This file holds defect formation energy, maximum shift of a host atom and outward shift of the neighbours for 17 point defects in crystals that contain antimony. The values come from SevenNet-0 calculations run in SevenNet.

| crystal | crystal structure | defect | defect formation energy (eV) | max. shift of a host atom (Å) | mean outward shift of neighbours (Å) |
|---|---|---|---|---|---|
| Ca4Sb2O | I4/mmm | Ca vacancy (10-fold site), cell of 34 atoms | 2.3 | 0.313 | 0.31 |
| BiSbTe2Se | – | Te vacancy (next to 2 Bi and 1 Sb), sheet, cell of 19 atoms | 1.0 | 0.156 | 0.09 |
| ZrCoSb | half-Heusler | Sb-on-Co antisite, cell of 24 atoms | 2.9 | 0.284 | 0.22 |
| In3Sb2As | P3m1 | In-on-As antisite, cell of 24 atoms | 1.0 | 0.101 | 0.09 |
| NiSb2 | Pnnm | Ni vacancy, cell of 23 atoms | 1.1 | 0.136 | -0.07 |
| Al2InSb2As | I-4m2 | Sb-on-Al antisite, cell of 30 atoms | 1.1 | 0.346 | 0.22 |
| Ga2SbP | P-4m2 | Sb-on-P antisite, cell of 32 atoms | 0.6 | 0.225 | 0.22 |
| Bi2Sb2Te5Se | Cm | Sb vacancy (site 2 of 2), cell of 29 atoms | 0.8 | 0.288 | 0.14 |
| CoSbS | Pmn2_1 | Sb-on-Co antisite, cell of 24 atoms | 1.6 | 0.461 | 0.34 |
| Li2PtSb | F-43m | Pt vacancy, cell of 31 atoms | 1.1 | 0.069 | -0.04 |
| ScPtSb | half-Heusler | Pt-on-Sc antisite, cell of 24 atoms | 3.2 | 0.039 | -0.04 |
| GaIn2Sb3 | P3m1 | Sb-on-In antisite (site 1 of 2), cell of 24 atoms | 0.6 | 0.075 | 0.06 |
| BiSbTe3 | – | Sb-on-Bi antisite, sheet, cell of 20 atoms | 0.3 | 0.086 | -0.05 |
| In4SbAs2P | P3m1 | In vacancy (next to 3 As and 1 Sb), cell of 31 atoms | 1.5 | 0.283 | -0.24 |
| AlInSbN | P3m1 | Sb-on-In antisite (3-fold site), cell of 32 atoms | 0.9 | 0.152 | 0.06 |
| GaAlSb2 | R3m | Al-on-Sb antisite (next to 3 Al and 1 Ga), cell of 28 atoms | 1.4 | 0.083 | -0.08 |
| AlGa5Sb6 | C222 | Sb-on-Ga antisite (site 1 of 3), cell of 24 atoms | 0.9 | 0.213 | 0.20 |

Crystals with a larger maximum shift of a host atom mostly have a larger outward shift of the neighbours as well. There are exceptions. The trend does not hold for the In vacancy in In4SbAs2P and the Sb-on-In antisite in GaIn2Sb3. Maximum shift of a host atom: 0.283 Å for the In vacancy in In4SbAs2P, 0.075 Å for the Sb-on-In antisite in GaIn2Sb3. Outward shift of the neighbours: -0.24 Å for the In vacancy in In4SbAs2P, 0.06 Å for the Sb-on-In antisite in GaIn2Sb3. So the In vacancy in In4SbAs2P has the larger maximum shift of a host atom, but its outward shift of the neighbours is smaller. A similar maximum shift of a host atom does not mean a similar outward shift of the neighbours. The Sb vacancy in Bi2Sb2Te5Se and the In vacancy in In4SbAs2P have 0.288 Å and 0.283 Å, but 0.14 Å and -0.24 Å. Among these crystals, the maximum shift of a host atom of the Sb-on-Co antisite in CoSbS is largest, at 0.461 Å. The maximum shift of a host atom of the Pt-on-Sc antisite in ScPtSb is smallest, at 0.039 Å. Defect energies refer to neutral defects. Any atom added or removed comes from or goes to its pure element.